## Calculated band gaps of crystals that contain tellurium

For 13 crystals that contain tellurium, the band gaps were calculated with G0W0@PBE in VASP. The values are given below. The crystal structures had been relaxed beforehand with PBEsol. Mean atomic masses are taken from the formulas, not from the calculations.

| crystal | mean atomic mass (u) | band gap (eV) |
|---|---|---|
| Sr4TeS3 (Pm-3m) | 72 | 3.37 |
| MgZnTeSe (P3m1) | 74 | 2.70 |
| SrLi3GaTe4 (P-43m) | 77 | 2.05 |
| KNaAlGaTe4 (I222) | 84 | 1.73 |
| LiAlTe2 (R3m) | 72 | 1.59 |
| LiGaTe2 (P-4m2) | 83 | 1.55 |
| ZnCdTeSe (P3m1) | 96 | 1.47 |
| Zn4TeSe3 (P3m1) | 78 | 1.41 |
| BaTeSe (Fmmm) | 115 | 1.15 |
| ZnCd2Te2Se (P3m1) | 104 | 1.02 |
| Cd2TeSe (P3m1) | 108 | 0.85 |
| OsSnTe (Pmn2_1) | 146 | 0.84 |
| CdTe (P6_422) | 120 | 0.66 |

A larger band gap tends to go with a lower mean atomic mass, though not in every case. An exception is SrLi3GaTe4: its band gap is larger than that of LiAlTe2 (2.05 eV against 1.59 eV), yet its mean atomic mass is higher (77 u against 72 u). An exception is also observed between KNaAlGaTe4 and Zn4TeSe3. With band gap values of 1.73 eV and 1.41 eV, the larger band gap belongs to KNaAlGaTe4. However, the mean atomic mass of KNaAlGaTe4 (84 u) is higher than that of Zn4TeSe3 (78 u).